**Calculated densities of states near the Fermi level of crystals that contain copper**

rSCAN calculations in VASP 6.6.1 gave the densities of states near the Fermi level listed here for 6 crystals that contain copper. Each structure was first relaxed with LDA. Mean atomic mass comes from the formula, not from the calculations.

| crystal | mean atomic mass (u) | DOS within 0.2 eV of the Fermi level (states/eV per atom) |
|---|---|---|
| ZnCuO2 (P-4m2) | 40.2 | 0.6 |
| CoNi2Cu (Cmmm) | 60.0 | 0.8 |
| Ni2CuRh (Cmmm) | 71.0 | 1.1 |
| AlCu6Ir (R-3m) | 75.1 | 0.5 |
| AlCu6Pt (R-3m) | 75.4 | 0.3 |
| Cu5AgSn2 (Pm) | 82.9 | 0.3 |

Where the mean atomic mass is higher, the density of states near the Fermi level tends to be lower. Compare Ni2CuRh and ZnCuO2: the mean atomic mass is 71.0 u against 40.2 u, so higher for Ni2CuRh, but the density of states near the Fermi level of Ni2CuRh, 1.1 states/eV per atom, is higher than the 0.6 states/eV per atom of ZnCuO2.